**Computed net spin moments per atom for a set of crystals that contain oxygen**

The table lists the net spin moments per atom of 13 crystals that contain oxygen, calculated with optB88-vdW in SIESTA. All structures had been relaxed with PBEsol before these calculations. Unlike the other columns, the mean atomic mass requires no calculation, only the formula.

```
crystal,net moment per atom (μB),mean atomic mass (u)
TiVO4 (Cmmm),0.17,27
Fe2O3 (R-3c),0.00,32
Co3O4 (Fd-3m),0.43,34
Ba3ZrOsO7 (I4mm),0.01,67
NbVO4 (Cmmm),0.31,35
TiVO4 (Pc),0.17,27
Cr2O3 (R-3c),0.00,30
ZrTi2NbO8 (P-4m2),0.07,34
TiRuO4 (Cmmm),0.15,35
Mn3O4 (Fdd2),0.00,33
Ca2Ti2MnO8 (C2/m),0.23,28
SrRu2PbO6 (I-42m),0.28,59
LiMgMn3ZnO8 (R3m),0.57,28
```

No clear relation between net spin moment per atom and mean atomic mass is apparent in this table.